For 13 crystals of space group Imm2 that contain sulfur, the mean nearest-neighbour distance, density and shear modulus were calculated with Stillinger-Weber in LAMMPS and collected in the table below.

```
crystal,mean nearest-neighbour distance (Å),density (g/cm³),shear modulus (GPa)
Zn3SeS2,2.3745,4.47,32.44
Zn3Cd4S7,2.4158,4.57,36.03
ZnCd4S5,2.4550,4.72,37.10
Zn7Te2Se2S3,2.4318,4.94,34.06
Zn7Se6S,2.4252,5.11,29.37
Cd3SeS2,2.5420,5.16,37.78
Cd4HgS5,2.5274,5.41,37.66
Cd5TeSe2S2,2.5788,5.48,31.28
ZnCd2Hg2S5,2.4769,5.93,29.06
ZnHg2S3,2.4102,6.72,20.77
ZnHg2SeS2,2.4413,6.93,26.46
ZnHg2TeS2,2.4739,7.01,24.15
Hg3SeS2,2.5523,7.90,22.23
```

Of all entries, Cd3SeS2 had the highest shear modulus, at 37.78 GPa, and ZnHg2S3 the lowest, at 20.77 GPa. A higher shear modulus tended to go with a lower density in this table. An example that did not follow was Cd3SeS2 against Zn3SeS2. The shear modulus was 37.78 GPa for Cd3SeS2 and 32.44 GPa for Zn3SeS2, yet the density of Cd3SeS2 (5.16 g/cm³) was higher than that of Zn3SeS2 (4.47 g/cm³). The mean shear modulus was 34.82 GPa for the 6 crystals that contain cadmium and 27.07 GPa for the rest.